Data brief: change in volume per atom, distance to the site's neighbours and substitution energy of gold-doped crystals

Calculations with PET-OMAD-S in UPET gave the change in volume per atom, distance to the site's neighbours and substitution energy of 15 gold-doped crystals, which are listed in the table.

\begin{tabular}{lrrrrr}
\hline
crystal & crystal structure & defect & change in volume (\%) & mean distance to neighbours (Å) & substitution energy (eV) \\
\hline
SrZnPdSi2 & I-4m2 & Au-doped, cell of 25 atoms & 0.659 & 2.5056 & -0.384 \\
Pt & fcc & Au-doped, cell of 27 atoms & 0.445 & 2.7781 & 0.304 \\
Mg2HgTe2Se & I-4m2 & Au-doped, cell of 30 atoms & -1.056 & 2.6972 & 0.731 \\
SnPbSe2 & P1 & Au-doped, cell of 24 atoms & -2.030 & 2.9182 & 1.444 \\
Na3In2Ag & Fd-3m & Au-doped, cell of 24 atoms & -0.577 & 2.9021 & -0.554 \\
LiSb & P4/mmm & Au-doped, cell of 32 atoms & 0.271 & 3.0815 & 1.288 \\
ZnTe & wurtzite & Au-doped, cell of 36 atoms & 0.370 & 2.6849 & 1.236 \\
LiAg7 & Fm-3m & Au-doped, cell of 32 atoms & 0.048 & 2.8512 & -0.152 \\
Mg & fcc & Au-doped, cell of 27 atoms & -2.272 & 3.0592 & -1.109 \\
TiPt3 & P6\_3/mmc & Au-doped, cell of 32 atoms & 0.438 & 2.7755 & 0.862 \\
PdPt & R-3m & Au-doped, cell of 32 atoms & 0.406 & 2.7704 & 0.219 \\
Cu3HgC & R-3m & Au-doped, cell of 35 atoms & -0.730 & 2.7415 & -0.189 \\
ZnCu2GeTe4 & I-4 & Au-doped, cell of 40 atoms & 0.197 & 2.6736 & 0.895 \\
LiMgHgPd & F-43m & Au-doped, cell of 32 atoms & -0.642 & 2.7502 & -0.069 \\
Cu2HgSnS4 & I-42m & Au-doped, cell of 32 atoms & -1.022 & 2.4511 & 0.580 \\
\hline
\end{tabular}

The change in volume per atom and the substitution energy showed no evident connection across these crystals. For the 3 entries that contain tellurium, the mean substitution energy came to 0.954 eV. For the others it came to 0.187 eV. The highest substitution energy in the table belonged to Au-doped SnPbSe2 (1.444 eV), the lowest to Au-doped Mg (-1.109 eV). The defect energies assumed neutral defects and exchange of atoms with the pure elements.